Mean nearest-neighbour distance and density calculated for crystals of space group P-3m1

This memo collects calculated mean nearest-neighbour distance and density for 12 crystals of space group P-3m1. The calculations were run with CHGNet 0.3.0 in the chgnet package. Unlike the other columns, the mean atomic mass comes from the formula alone, not from the calculations.

```
crystal,mean nearest-neighbour distance (Å),density (g/cm³),mean atomic mass (u)
BaCd2Sb2,3.08,5.97,121
BaCd2As2,2.91,5.89,102
BaCd2P2,2.81,5.34,85
Mg2Au3,2.74,10.35,128
PtIr,2.73,21.26,194
ZnCd5O6,2.34,7.68,60
Co2PdSi6,2.30,5.25,44
Zr2HfN3,2.28,9.24,67
Hf2TiN3,2.21,11.20,74
Mg2ZnO3,2.13,4.57,27
K2PtC2,2.11,4.09,59
CsK2ScV2O8,2.01,3.40,35
```

In most cases, a higher mean atomic mass goes together with a higher density. One exception: BaCd2Sb2 has a higher mean atomic mass than Hf2TiN3 (121 u against 74 u), while the density of BaCd2Sb2 is lower (5.97 g/cm³ against 11.20 g/cm³). BaCd2Sb2 is less dense than Hf2TiN3 even though its atoms are heavier. The reason is that they take up more room, with a volume per atom of 33.7 Å³ against 11.0 Å³. Since density is mean atomic mass divided by volume per atom, the extra volume more than offsets the extra mass. The series BaCd2P2 5.34 g/cm³, BaCd2As2 5.89 g/cm³, BaCd2Sb2 5.97 g/cm³ replaces one element by the next one down its group. The density increases at every step. The density ranges from 3.40 g/cm³ for CsK2ScV2O8 to 21.26 g/cm³ for PtIr.